PBE calculations with VASP were performed for 9 crystals of space group P6/mmm, and the resulting net spin moment per atom outside the frozen 4f shells, volume per atom and formation energy are given in the table.

```
crystal,"net moment per atom, without frozen 4f (μB)",volume per atom (Å³),formation energy (eV/atom)
Tb3Co11B4,0.39,11.9,-0.362
DyCo4B,0.63,12.3,-0.306
SmMn6Si2Ge4,0.90,14.4,-0.301
NdY3Co16B4,0.62,12.5,-0.285
Pr3Co11B4,0.40,12.4,-0.253
Pr5Co19B6,0.48,12.6,-0.230
Dy7Co3B8,0.00,14.6,-0.229
Tm3Fe13C2,1.34,12.9,-0.110
Er3V11B4,0.00,14.4,-0.094
```

The upper end of the formation energy range is occupied by Er3V11B4 (-0.094 eV/atom) and the lower end by Tb3Co11B4 (-0.362 eV/atom). A larger volume per atom is generally accompanied by a higher formation energy, although the trend is not strict. An exception is provided by SmMn6Si2Ge4 and Pr5Co19B6: SmMn6Si2Ge4 has the larger volume per atom (14.4 Å³ against 12.6 Å³), yet its formation energy is lower (-0.301 eV/atom against -0.230 eV/atom). The mean formation energy is -0.277 eV/atom for the 6 members that contain cobalt and -0.168 eV/atom for the remainder of the set.

It is known that PBE tends to give slightly larger volumes than measured, and hence slightly low densities.